In this section we look at 18 crystals that contain bismuth, whose density of states near the Fermi level, mean nearest-neighbour distance and density were calculated with PBE in CP2K 2026.2 and are given in the table below. The mean atomic mass listed in the table follows from the formula of each crystal and does not depend on the calculations.

| crystal | structure | DOS within 0.2 eV of the Fermi level (states/eV per atom) | mean atomic mass (u) | mean nearest-neighbour distance (Å) | density (g/cm³) |
|---|---|---|---|---|---|
| Y2GaSn2Bi | Amm2 | 0.396 | 116 | 3.05 | 7.1 |
| CaReBiSb | I4/mmm | 0.740 | 139 | 2.98 | 9.2 |
| ZrPbBiN | P3m1 | 0.406 | 130 | 2.52 | 8.5 |
| MgBi2 | Cmcm | 0.547 | 147 | 3.17 | 8.5 |
| LiBi2 | Cmcm | 0.424 | 142 | 3.28 | 8.3 |
| NbSn2BiO6 | P4/mmm | 0.188 | 64 | 2.25 | 6.7 |
| Hf3Bi2S3 | P-62m | 0.218 | 131 | 2.65 | 8.9 |
| Sr2TaBiO6 | P4/mmm | 0.088 | 66 | 2.25 | 7.0 |
| Li2Bi | cubic Laves | 0.493 | 74 | 3.00 | 5.8 |
| Cd2Bi | cubic Laves | 0.454 | 145 | 3.20 | 9.2 |
| Li2AuBi | F-43m | 0.126 | 105 | 2.95 | 8.8 |
| Lu3CoPt2Bi3 | Imm2 | 0.541 | 178 | 2.80 | 12.3 |
| Li3Al2Bi2 | C2/m | 0.234 | 70 | 2.85 | 4.9 |
| SnBi | Cmce | 0.561 | 164 | 3.25 | 8.8 |
| CuAgBi2 | Immm | 0.420 | 147 | 2.78 | 9.8 |
| SnPbBi2O6 | P4/mmm | 0.172 | 84 | 2.38 | 8.2 |
| Ni3Sn2Bi2 | Cm | 0.527 | 119 | 2.67 | 9.7 |
| BaPd2Bi2 | P4/mmm | 0.580 | 154 | 3.03 | 8.7 |

We can see a general tendency here: where the density of states near the Fermi level is higher, the mean atomic mass is mostly higher as well. The tendency does not hold for Li2Bi and Hf3Bi2S3. With a higher density of states near the Fermi level (0.493 states/eV per atom against 0.218 states/eV per atom), Li2Bi still has a lower mean atomic mass (74 u against 131 u). The 3 crystals that contain oxygen have a mean density of states near the Fermi level of 0.149 states/eV per atom, while the remaining ones average 0.444 states/eV per atom. The density of states near the Fermi level ranges from 0.088 states/eV per atom for Sr2TaBiO6 up to 0.740 states/eV per atom for CaReBiSb.